## A table of crystals of space group Pmm2 and their densities of states near the Fermi level

For a first look at crystals of space group Pmm2, the table shows the densities of states near the Fermi level of 19 of them, as calculated with PBEsol in SIESTA. Keep in mind that the structures were first relaxed with r2SCAN, and only then were the values calculated with another method. The mean atomic mass only depends on which atoms are in the formula, so it is not part of the calculated results.

```
crystal     DOS within 0.2 eV of the Fermi level (states/eV per atom)  mean atomic mass (u)
Ta2NbVN4                                                        0.087                 70.22
Zr2HfVN4                                                        0.449                 58.49
K2NbBiO6                                                        0.272                 47.61
ZrHf2TiSi4                                                      0.442                 76.05
Zr2HfSiN4                                                       0.224                 55.63
TiTa2NbN4                                                       0.456                 69.84
TiWSiGe                                                         0.423                 83.11
TiTa2WSi4                                                       0.436                 88.24
HfTi2VN4                                                        0.543                 47.65
NbWSiGe                                                         0.523                 94.37
NbW3C2N2                                                        0.231                 87.06
Zr2HfMoN4                                                       0.373                 64.11
Ta2WMoP4                                                        0.440                 95.70
ZrTa2WSi4                                                       0.415                 93.66
TaMoCN                                                          0.113                 75.73
HfTiMo2Si4                                                      0.461                 66.32
TiNbPb2O6                                                       0.252                 65.12
HfAg5Sn2                                                        0.407                119.41
HfTi2TaN4                                                       0.424                 63.90
```

Knowing the mean atomic mass of a crystal here does not tell you much about its density of states near the Fermi level. The highest density of states near the Fermi level belongs to HfTi2VN4 (0.543 states/eV per atom), and the lowest to Ta2NbVN4 (0.087 states/eV per atom).